## Volume per atom and Poisson's ratio across crystals of three elements, calculated values

The table below lists the volume per atom and Poisson's ratio of 10 crystals of three elements, which I calculated with SevenNet-l3i5 in SevenNet 0.13.0.

```
crystal,volume per atom (Å³),Poisson's ratio
CrMo3N4 (P-3m1),9.927,0.42
Al4CuRh (I422),15.182,0.41
NbW2Mo2 (Cm),16.405,0.39
LaZn2Pt3 (Cmmm),18.659,0.38
Al2Cu2Ag (R3m),14.554,0.37
V2SnC (P6_3/mmc),13.736,0.36
MgHgS2 (P-4m2),25.046,0.35
HfMo2N3 (P6_3/mmc),10.956,0.28
TaNbC2 (Pmmn),11.351,0.28
ZrTiSi2 (Pmc2_1),16.554,0.27
```

MgHgS2 has the largest volume per atom in the table, at 25.046 Å³, and CrMo3N4 the smallest volume per atom, at 9.927 Å³. Comparing Poisson's ratio with volume per atom across these crystals gives no recognisable trend.